Calculations with BLYP in VASP provided the density of states near the Fermi level, volume per atom and density of 9 crystals that contain tungsten, which are listed in the table below.

| crystal | DOS within 0.2 eV of the Fermi level (states/eV per atom) | volume per atom (Å³) | density (g/cm³) |
|---|---|---|---|
| WSiAs (P4/nmm) | 0.542 | 16.66 | 9.53 |
| WB2 (P6/mmm) | 0.548 | 9.23 | 12.33 |
| Ti3Ru2W (P4/mmm) | 0.668 | 15.65 | 9.36 |
| V2FeW (Heusler) | 0.696 | 13.73 | 10.33 |
| Ti3Al2W (P4/mmm) | 0.713 | 16.77 | 6.29 |
| HfW2N (Cmmm) | 0.719 | 15.30 | 15.20 |
| HfWO4 (Cmmm) | 0.829 | 12.51 | 9.43 |
| Ti3Zn2W (P4/mmm) | 0.897 | 16.53 | 7.67 |
| Ti3Cu2W (P4/mmm) | 1.254 | 15.82 | 7.95 |

The table shows a tendency for the volume per atom to be smaller in crystals whose density is higher. The comparison of WSiAs with Ti3Ru2W departs from the trend: the density is 9.53 g/cm³ for WSiAs and 9.36 g/cm³ for Ti3Ru2W, but the volume per atom is 16.66 Å³ and 15.65 Å³, so WSiAs has the larger value. Ti3Ru2W and HfWO4 differ little in density (9.36 g/cm³ and 9.43 g/cm³) but markedly in volume per atom (15.65 Å³ and 12.51 Å³).